VASP calculations with r2SCAN provided the band gaps of the 13 crystals of space group Imm2 in the table. Values of the mean atomic mass were not calculated but follow from the composition stated in the formula.

```
crystal  mean atomic mass (u)  band gap (eV)
MgS                        28           4.13
NbTe                      110           0.00
GaP                        50           1.85
TiO2                       27           2.38
Ga3AsP2                    58           1.74
YAl3N4                     28           2.44
CuSb                       93           0.00
Al3Sb2P                    59           1.16
InSb                      118           0.01
CdS                        72           1.47
CdTe                      120           1.12
RuTe                      114           0.00
KF                         29           6.94
```

In general, the band gap is smaller where the mean atomic mass is higher. CdTe departs from this tendency: its mean atomic mass is higher than that of NbTe (120 u against 110 u), yet its band gap is larger (1.12 eV against 0.00 eV).

KF and TiO2 also run counter to the tendency. Although KF has the higher mean atomic mass, at 29 u compared with 27 u, its band gap of 6.94 eV is larger than the 2.38 eV of TiO2. Among the crystals, the 3 that contain tellurium average 0.37 eV in band gap, against 2.21 eV for the remainder.